Below are 8 crystals of two elements with their elastic constant C33, maximum zone-centre phonon frequency without LO shift and shear modulus, all calculated with PET-OMAD-S using UPET.

| crystal | structure | C33 (GPa) | max. phonon at Γ, no LO shift (cm⁻¹) | shear modulus (GPa) |
|---|---|---|---|---|
| SrSi2 | P6/mmm | 89.23 | 417 | 15.9 |
| CaSi2 | R-3m | 124.85 | 414 | 44.4 |
| ZnS | wurtzite | 145.29 | 337 | 35.0 |
| CdS | P6_3mc | 93.60 | 292 | 16.4 |
| VPt | P4/mmm | 422.61 | 232 | 155.5 |
| In2Se3 | R-3c | 88.30 | 208 | 17.2 |
| Zr2Fe | I4/mcm | 166.53 | 203 | 25.0 |
| IrRu | P4/mmm | 625.42 | 167 | 255.1 |

- The highest elastic constant C33 belongs to IrRu, at 625.42 GPa, and the lowest elastic constant C33 to In2Se3, at 88.30 GPa.
- Crystals with a higher elastic constant C33 mostly have a higher shear modulus.
- Compare Zr2Fe and CaSi2: Zr2Fe has the higher elastic constant C33 (166.53 GPa, 124.85 GPa), but the lower shear modulus (25.0 GPa, 44.4 GPa).